## Calculated effective electron mass and lattice parameter a for crystals of space group R-3

For 11 crystals of space group R-3, the effective electron mass and lattice parameter a were calculated with r2SCAN+rVV10 in VASP 6.6.1 and collected in the table below.

```
crystal,electron mass (mₑ),a (Å)
Ge2O3,1.1,4.84
PbPTe3,0.4,7.46
MgSiO3,0.4,4.72
MgAsSe3,0.6,6.50
Li2SbPO6,0.6,4.83
Na2NbSbO6,0.5,5.47
NiPSe3,1.3,6.14
CaSnO3,0.4,5.49
Li2VSbO6,1.4,4.99
CaCdC2O6,0.8,4.98
HfSnO3,1.0,5.36
```

No clear relation between the effective electron mass and the lattice parameter a appeared in this table.